A table of formation energy and volume per atom for crystals of space group C2/m that contain oxygen

We calculated the formation energy and volume per atom for 9 crystals of space group C2/m that contain oxygen, using SevenNet-0 in SevenNet 0.13.0, and collected the results in the table that follows. We didn't calculate the mean atomic mass. You can read it off the chemical formula.

| crystal | mean atomic mass (u) | formation energy (eV/atom) | volume per atom (Å³) |
|---|---|---|---|
| InAgO | 79.56 | -0.430 | 20.0 |
| In2Ag3BiO6 | 71.52 | -0.988 | 16.4 |
| Mg2Bi2O7 | 52.60 | -1.396 | 15.6 |
| Sn2OF5 | 43.55 | -2.264 | 15.0 |
| AlBiO3 | 56.79 | -1.973 | 13.0 |
| Na2Cu2TeO6 | 36.06 | -1.140 | 12.9 |
| Mg4ZnCdO6 | 30.92 | -2.181 | 10.4 |
| Ge3SnO8 | 38.72 | -1.641 | 10.4 |
| ZrSi2GeO8 | 29.00 | -2.441 | 9.6 |

The mean atomic mass and the volume per atom go the same way on the whole, in that the higher the one, the larger the other, as a rule rather than without fail. The tendency does not hold for every pair. AlBiO3 has the higher mean atomic mass (56.79 u against 52.60 u for Mg2Bi2O7), yet its volume per atom of 13.0 Å³ is smaller than that of Mg2Bi2O7, at 15.6 Å³. InAgO comes out with the largest volume per atom in the table, 20.0 Å³, while ZrSi2GeO8 has the smallest, 9.6 Å³.